For each of 14 point defects in crystals that contain magnesium the table gives maximum gap near the Fermi level and outward shift of the neighbours from PBEsol calculations run in GPAW.

| crystal | crystal structure | defect | max. gap near the Fermi level (eV) | mean outward shift of neighbours (Å) |
|---|---|---|---|---|
| Mg2Si | antifluorite | Mg vacancy, cell of 23 atoms | 0.25 | 0.041 |
| Mg4TeSeS2 | Cmmm | S vacancy, cell of 31 atoms | 0.59 | 0.079 |
| Na2MgZnAs2 | P-4m2 | Na vacancy, −2% biaxial strain in the (001) plane, cell of 23 atoms | 0.63 | -0.049 |
| MgZn2TeSe2 | Cmc2_1 | Te vacancy, cell of 23 atoms | 1.22 | -0.086 |
| MgZn2O3 | C2/m | O vacancy (site 2 of 4), cell of 23 atoms | 1.22 | -0.054 |
| LiMgAs | half-Heusler | Mg-on-Li antisite, cell of 24 atoms | 1.23 | -0.007 |
| MgAl2Se2S2 | I4_1md | Al vacancy, cell of 27 atoms | 1.46 | 0.105 |
| MgZn2S3 | P3m1 | S vacancy (next to 4 Zn), cell of 23 atoms | 1.53 | -0.197 |
| MgScSe2I | I-4m2 | I vacancy, cell of 24 atoms | 1.69 | 0.212 |
| MgZn3SeS3 | R3m | Zn vacancy (next to 4 S), cell of 31 atoms | 1.83 | -0.007 |
| MgZnS2 | P-4m2 | S vacancy, +1.5% biaxial strain in the (001) plane, cell of 31 atoms | 1.96 | -0.191 |
| MgSiAs2O8 | Amm2 | O vacancy (site 3 of 4), cell of 23 atoms | 2.16 | -0.050 |
| Mg3ZnO4 | Pm-3m | Mg vacancy, cell of 31 atoms | 2.52 | 0.112 |
| Na2MgC2O6 | R-3 | Mg vacancy, cell of 43 atoms | 4.67 | 0.224 |

No consistent trend links outward shift of the neighbours and maximum gap near the Fermi level in these data. If the table is split, the 7 crystals that contain zinc come to a mean outward shift of the neighbours of -0.067 Å, the rest to 0.086 Å. The Mg vacancy in Na2MgC2O6 has the largest outward shift of the neighbours in the table (0.224 Å), and the S vacancy in MgZn2S3 has the smallest outward shift of the neighbours (-0.197 Å).